## Calculated change in volume per atom and distance to the site's neighbours for point defects in crystals that contain bismuth

Calculated values of the change in volume per atom and distance to the site's neighbours are reported for 10 point defects in crystals that contain bismuth. All calculations were performed with GPAW at the r2SCAN level.

| crystal | crystal structure | defect | change in volume (%) | mean distance to neighbours (Å) |
|---|---|---|---|---|
| Bi | R-3m | 12.5% Sb | −1.154 | 3.340 |
| HfCoBi | half-Heusler | Ru-doped, cell of 24 atoms | 1.771 | 2.725 |
| Si3Bi2O9 | P6_3/m | Se-doped, cell of 28 atoms | 8.815 | 2.242 |
| CsBi2 | cubic Laves | Pb-doped, cell of 24 atoms | 0.328 | 3.450 |
| InAu2Bi | P-6m2 | 25% Ag | −1.177 | 2.911 |
| YBi2ClO4 | P4/mmm | I-doped, cell of 32 atoms | 3.130 | 3.658 |
| LuNiBi | half-Heusler | 12.5% Au | 2.659 | 2.874 |
| BaBiO3 | C2/m | 16.7% C | 0.025 | 2.194 |
| KZnBi | P4/nmm | 25% Ga | 2.473 | 2.898 |
| NaBi2 | cubic Laves | Pb-doped, cell of 24 atoms | 0.202 | 3.281 |

No clear relation between distance to the site's neighbours and change in volume per atom is apparent in this set. When the crystals are divided according to whether they contain oxygen, mean changes in volume per atom of 3.990 % (for the 3 that do) and 0.729 % (for the others) are obtained. The changes in volume per atom range from −1.177 % for InAu2Bi with 25% Ag to 8.815 % for Se-doped Si3Bi2O9.